Calculations with PBE+D3(BJ) in CP2K 2026.2 gave the minimum direct gap and formation energy of 9 crystals that contain phosphorus shown in the table. Unlike the other columns, mean atomic mass does not come from the calculations but from the formula.

```
crystal      structure  minimum direct gap (eV)  mean atomic mass (u)  formation energy (eV/atom)
BaMg2P2          P-3m1                      1.9                  49.6                       −0.94
BP         zinc blende                      3.5                  20.9                       −0.51
AlB4P5              Cm                      0.6                  22.5                       −0.37
Ga2InB2P5        I-4m2                      0.4                  43.1                       −0.14
BPS4              I222                      2.1                  28.3                       −0.39
P2S3              Pnma                      0.8                  31.6                       −0.16
AlB7P8            Imm2                      0.5                  21.9                        0.16
P2Te3             Pnma                      0.4                  88.9                        0.19
GaIn2AsP2        I-4m2                      0.3                  72.7                       −0.25
```

Formation energy ranges from −0.94 eV/atom for BaMg2P2 to 0.19 eV/atom for P2Te3. Formation energy and minimum direct gap tend to move in opposite directions across the table. One exception: formation energy is 0.16 eV/atom for AlB7P8 and −0.25 eV/atom for GaIn2AsP2, while minimum direct gap is 0.5 eV for AlB7P8 and 0.3 eV for GaIn2AsP2, so the minimum direct gap of AlB7P8 is larger despite its higher formation energy.